## Table of ionisation energy, band gap and electron affinity for films with (010) faces

This entry collects ionisation energy, band gap and electron affinity of 9 films with (010) faces, each obtained with revTPSS in VASP. Structures used here come from an earlier relaxation with PBE.

\begin{tabular}{lrrrrr}
\hline
crystal & crystal structure & film & ionisation energy (eV) & band gap (eV) & electron affinity (eV) \\
\hline
ScGaN2(010) & Pmmn & 6.7 Å & 4.147 & 1.665 & 2.48 \\
YSc4N5(010) & Immm & 6.9 Å & 3.347 & 0.193 & 3.15 \\
SnS(010) & Pnma & 10.1 Å & 5.139 & 0.952 & 4.19 \\
Ga3InAs4(010) & Cm & 8.3 Å & 5.177 & 1.356 & 3.82 \\
AlGa2As3(010) & Imm2 & 12.2 Å & 5.154 & 0.981 & 4.17 \\
YTaO4(010) & C2/c & 5.5 Å & 7.077 & 4.275 & 2.80 \\
Cd3TeSeS(010) & Imm2 & 8.9 Å & 5.464 & 1.304 & 4.16 \\
Ta2O5(010) & Pmmn & 19.7 Å & 5.615 & 1.116 & 4.50 \\
ZrO2(010) & P2\_1/c & 10.5 Å & 3.541 & 2.197 & 1.34 \\
\hline
\end{tabular}

As a rule, though not strictly, the electron affinity falls as the band gap rises in this table. Compare Ta2O5(010) with YSc4N5(010): the band gap is 1.116 eV against 0.193 eV, while the electron affinity is 4.50 eV against 3.15 eV, so the electron affinity of Ta2O5(010) is larger despite its larger band gap.

The 3 crystals that contain oxygen have a mean band gap of 2.529 eV, the others one of 1.075 eV. The band gaps span 0.193 eV (YSc4N5(010)) to 4.275 eV (YTaO4(010)).